Minimum direct gaps for a set of crystals that contain sulfur

For this report I calculated the minimum direct gaps of 7 crystals that contain sulfur, using revPBE+D3(BJ) in CP2K 2026.2, and the results are gathered in the table below. The geometries come from an earlier relaxation with r2SCAN. It should be said that the mean atomic mass is taken from the formula and is not an output of the calculations.

| crystal | structure | mean atomic mass (u) | minimum direct gap (eV) |
|---|---|---|---|
| AlInS3 | Cm | 48 | 1.67 |
| KAu3S2 | C2/m | 116 | 1.35 |
| CdS | wurtzite | 72 | 1.27 |
| CdS | P6_3mc | 72 | 1.23 |
| CdS | R3m | 72 | 1.23 |
| CdS | zinc blende | 72 | 1.20 |
| CdS | NiAs type | 72 | 0.67 |

Knowing the minimum direct gap of a crystal in this table does not say much about its mean atomic mass. The minimum direct gap ranges from 0.67 eV for CdS (NiAs type) up to 1.67 eV for AlInS3.